Using rVV10 as implemented in VASP 6.6.1, we computed the mean nearest-neighbour distance, band gap and density of 13 crystals of space group R3m. The table below summarizes these values.

```json
[
  {"crystal": "SnBiSbS4", "mean nearest-neighbour distance (Å)": 2.819, "band gap (eV)": 0.4, "density (g/cm³)": 5.29},
  {"crystal": "Ge2SiN4", "mean nearest-neighbour distance (Å)": 1.900, "band gap (eV)": 1.7, "density (g/cm³)": 5.46},
  {"crystal": "LiAsO3", "mean nearest-neighbour distance (Å)": 1.727, "band gap (eV)": 0.4, "density (g/cm³)": 2.94},
  {"crystal": "GeBi2Te2Se2", "mean nearest-neighbour distance (Å)": 2.987, "band gap (eV)": 0.2, "density (g/cm³)": 6.83},
  {"crystal": "SiGe4SnN8", "mean nearest-neighbour distance (Å)": 1.939, "band gap (eV)": 1.0, "density (g/cm³)": 5.99},
  {"crystal": "TaGeSnC", "mean nearest-neighbour distance (Å)": 2.311, "band gap (eV)": 0.0, "density (g/cm³)": 7.69},
  {"crystal": "LiNO3", "mean nearest-neighbour distance (Å)": 1.424, "band gap (eV)": 2.3, "density (g/cm³)": 2.10},
  {"crystal": "TiGeSnC", "mean nearest-neighbour distance (Å)": 2.271, "band gap (eV)": 0.0, "density (g/cm³)": 5.18},
  {"crystal": "HfGeN2", "mean nearest-neighbour distance (Å)": 2.040, "band gap (eV)": 0.5, "density (g/cm³)": 8.42},
  {"crystal": "ZnPbTeSe", "mean nearest-neighbour distance (Å)": 2.744, "band gap (eV)": 0.7, "density (g/cm³)": 5.97},
  {"crystal": "SiPbAs2", "mean nearest-neighbour distance (Å)": 2.507, "band gap (eV)": 0.0, "density (g/cm³)": 5.35},
  {"crystal": "GeBiSbTe4", "mean nearest-neighbour distance (Å)": 3.064, "band gap (eV)": 0.0, "density (g/cm³)": 6.45},
  {"crystal": "LiPO3", "mean nearest-neighbour distance (Å)": 1.567, "band gap (eV)": 2.8, "density (g/cm³)": 1.91}
]
```

There is a broad tendency for the band gap to be smaller in crystals whose mean nearest-neighbour distance is larger. An exception is SnBiSbS4: its mean nearest-neighbour distance is larger than that of TiGeSnC (2.819 Å against 2.271 Å), yet its band gap is larger (0.4 eV against 0.0 eV). The same kind of exception also appears for GeBi2Te2Se2 and TaGeSnC, where the larger mean nearest-neighbour distance belongs to GeBi2Te2Se2 (2.987 Å against 2.311 Å) and yet the band gap of GeBi2Te2Se2 is larger, at 0.2 eV compared with 0.0 eV for TaGeSnC. Going down the group in the series LiNO3 2.3 eV, LiPO3 2.8 eV, LiAsO3 0.4 eV, the band gap rises at some steps and falls at others.